Calculated substitution energy and change in volume per atom for arsenic-doped crystals that contain germanium

The table below lists the substitution energy and change in volume per atom of 14 arsenic-doped crystals that contain germanium, all calculated with SevenNet-0 in SevenNet.

| crystal | crystal structure | defect | substitution energy (eV) | change in volume (%) |
|---|---|---|---|---|
| ZrGeO4 | F222 | As-doped, +1.5% biaxial strain in the (110) plane, cell of 30 atoms | 5.417 | 5.218 |
| GeC | zinc blende | As-doped, cell of 32 atoms | 0.776 | 4.300 |
| SiGe5 | P3m1 | As-doped, cell of 36 atoms | 0.121 | 0.687 |
| SiGe2Sn | P-4m2 | As-doped, cell of 32 atoms | 0.021 | 0.276 |
| Si2Ge | P-3m1 | As-doped, −1.2% biaxial strain in the (0001) plane, cell of 54 atoms | -0.052 | 0.197 |
| Si5Ge3 | P3m1 | As-doped, cell of 32 atoms | -0.108 | -0.082 |
| BaPdSiGe2 | I4mm | As-doped, cell of 25 atoms | -0.158 | -0.007 |
| CaPd2Ge2 | I4/mmm | As-doped, cell of 25 atoms | -0.251 | 0.145 |
| ThRu2Ge2 | I4/mmm | As-doped, cell of 25 atoms | -0.259 | 0.121 |
| Si7Ge | P-42m | As-doped, −2.25% biaxial strain in the (001) plane, cell of 32 atoms | -0.263 | -0.113 |
| CoNiRuGe6 | P3m1 | As-doped, cell of 36 atoms | -0.271 | -0.925 |
| Si2GeSn | P-4m2 | As-doped, cell of 32 atoms | -0.354 | -1.307 |
| Ti6SiGe2 | P-62m | As-doped, cell of 54 atoms | -0.527 | 0.110 |
| Ca4SiGe | P4/mmm | As-doped, cell of 24 atoms | -1.488 | -0.352 |

A higher substitution energy usually goes with a larger change in volume per atom in this table. A case that does not fit is the comparison of As-doped Si5Ge3 (substitution energy -0.108 eV, change in volume per atom -0.082 %) with As-doped ThRu2Ge2 (substitution energy -0.259 eV, change in volume per atom 0.121 %), where the higher substitution energy is accompanied by a smaller change in volume per atom. A mean substitution energy of -0.312 eV is found for the 9 crystals that contain silicon, against 1.082 eV for all other entries.

Only neutral defects are treated, and the energies assume that atoms are exchanged with the pure elements.